Table 1 lists the electronic permittivity and band gap of 6 crystals of four elements, calculated at the LDA level with VASP. The crystal structures used here had previously been relaxed with PBE. Unlike the other columns, the mean atomic mass is obtained from the formula rather than from the calculations.

```
crystal,structure,electronic relative permittivity,mean atomic mass (u),band gap (eV)
YScIn2N4,Pmm2,9.660,52.44,1.261
MgPbSeS,R3m,7.195,85.63,1.623
TaSi2BiO8,I-4m2,4.850,47.84,1.633
KNaH2S2,Pm,3.091,21.37,2.562
RbKHfCl6,F-43m,2.846,57.31,3.906
CsTlSnF6,P3m1,2.316,63.33,4.755
```

In this table, band gap and electronic permittivity rank the crystals in strictly opposite order. YScIn2N4 shows the highest electronic permittivity in the set, 9.660, and CsTlSnF6 the lowest, 2.316.